Calculated values of densities of states near the Fermi level across crystals of two elements

For 11 crystals of two elements, we calculated the densities of states near the Fermi level with PBEsol+SOC, using VASP, and the results are collected in the table below. Before these calculations, the structures had been relaxed with PBE. Unlike the other columns, the mean atomic mass comes from the formula rather than from the calculations.

| crystal | DOS within 0.2 eV of the Fermi level (states/eV per atom) | mean atomic mass (u) |
|---|---|---|
| TaMo7 (P2/m) | 0.56 | 106.57 |
| WMo7 (P2/m) | 0.63 | 106.94 |
| InSi (I-4m2) | 0.50 | 71.45 |
| TaN (wurtzite) | 0.21 | 97.48 |
| AgMo3 (Pm-3n) | 0.75 | 98.93 |
| Cr3Os (Pm-3n) | 1.39 | 86.55 |
| TaN (NiAs type) | 0.22 | 97.48 |
| Nb3Os (Pm-3n) | 0.67 | 117.24 |
| Ge9Pb (Imm2) | 0.08 | 86.09 |
| SiPb (I-4m2) | 0.49 | 117.64 |
| RuMo7 (P2/m) | 0.91 | 96.59 |

The values of the density of states near the Fermi level span from 0.08 states/eV per atom, found for Ge9Pb, to 1.39 states/eV per atom, found for Cr3Os. Across these crystals, knowing the mean atomic mass says little about the density of states near the Fermi level. With an almost equal mean atomic mass, 86.55 u for Cr3Os and 86.09 u for Ge9Pb, the two crystals still differ clearly in their density of states near the Fermi level: 1.39 states/eV per atom against 0.08 states/eV per atom. Averaged over the 3 crystals that contain tantalum, the density of states near the Fermi level is 0.33 states/eV per atom, compared with 0.68 states/eV per atom for the remaining ones.